We calculate substitution energy, change in volume per atom, distance to the site's neighbours and maximum gap near the Fermi level for 13 silicon-doped crystals with r2SCAN, using VASP, and list them below.

| crystal | crystal structure | defect | substitution energy (eV) | change in volume (%) | mean distance to neighbours (Å) | max. gap near the Fermi level (eV) |
|---|---|---|---|---|---|---|
| B3AsP2 | Pmm2 | Si-doped, cell of 24 atoms | 2.342 | 3.93 | 2.210 | 1.033 |
| AlPO4 | C222_1 | Si-doped, cell of 24 atoms | 5.251 | 2.76 | 1.624 | 6.176 |
| BSb | zinc blende | Si-doped, cell of 32 atoms | 1.404 | 2.74 | 2.527 | 0.507 |
| Y2PF3 | Cmmm | Si-doped, cell of 24 atoms | 2.618 | 2.04 | 2.853 | 0.991 |
| CuCSN | P6_3mc | Si-doped, cell of 32 atoms | 3.435 | 1.39 | 1.640 | 1.534 |
| Sr3P4 | Fdd2 | Si-doped, cell of 28 atoms | 1.247 | 0.98 | 2.266 | 0.366 |
| ZnGa2S4 | I-4 | Si-doped, cell of 35 atoms | 2.494 | 0.76 | 2.248 | 2.804 |
| AlIn2N3 | P3m1 | Si-doped, cell of 24 atoms | 1.825 | 0.02 | 1.848 | 0.452 |
| Al2In2AsP3 | Pm | Si-doped, cell of 32 atoms | 2.030 | -0.22 | 2.483 | 1.007 |
| GaInCu2O4 | P-3m1 | Si-doped, cell of 32 atoms | 0.290 | -0.36 | 1.863 | 0.572 |
| Al5InSb3As3 | P3m1 | Si-doped, cell of 48 atoms | 1.621 | -0.81 | 2.428 | 0.314 |
| CdGeO3 | R-3c | Si-doped, cell of 40 atoms | -2.596 | -1.41 | 1.831 | 1.930 |
| Mg3ZnGe2O8 | R-3m | Si-doped, cell of 28 atoms | -3.145 | -1.67 | 1.672 | 3.351 |

Across the table, changes in volume per atom and substitution energies mostly rise together. Compare Si-doped BSb with Si-doped ZnGa2S4: the change in volume per atom of Si-doped BSb is larger at 2.74 % (against 0.76 %), but its substitution energy of 1.404 eV is lower than the 2.494 eV of Si-doped ZnGa2S4.

Each defect is neutral. Atoms removed or added are exchanged with the pure elements.